### Calculated distance to the site's neighbours and change in volume per atom for point defects in crystals that contain copper

Using UPET 0.3.1 with PET-OMAD-S, we computed the distance to the site's neighbours and change in volume per atom of 9 point defects in crystals that contain copper. The table gives the values.

```
crystal     crystal structure                      defect  mean distance to neighbours (Å)  change in volume (%)
GaInCu2Se4                I-4  Pb-doped, cell of 32 atoms                           2.8630                  4.58
ScCu2                  I4/mmm  Ag-doped, cell of 27 atoms                           2.7404                  1.45
TiAlCu2               Heusler  Hf-doped, cell of 32 atoms                           2.6496                  1.23
Li2Cu2TeSe               P4mm  Bi-doped, cell of 24 atoms                           2.7669                  0.05
Y2Ga8Cu                P4/mmm  Al-doped, cell of 33 atoms                           2.9814                  0.04
SrYCuSe3                 Cmcm                      25% Pd                           2.5588                 -0.01
AlCu3                    Pmmn                      25% Zn                           2.5657                 -0.35
In4CuAg                  I422  Pt-doped, cell of 24 atoms                           2.7964                 -1.16
Li6AlCu                 P-6m2                    16.7% Ag                           2.7816                 -5.30
```

Of the crystals in the table, Pb-doped GaInCu2Se4 had the largest change in volume per atom (4.58 %) and Li6AlCu with 16.7% Ag the smallest change in volume per atom (-5.30 %). No clear trend linked the distance to the site's neighbours to the change in volume per atom in this set of crystals.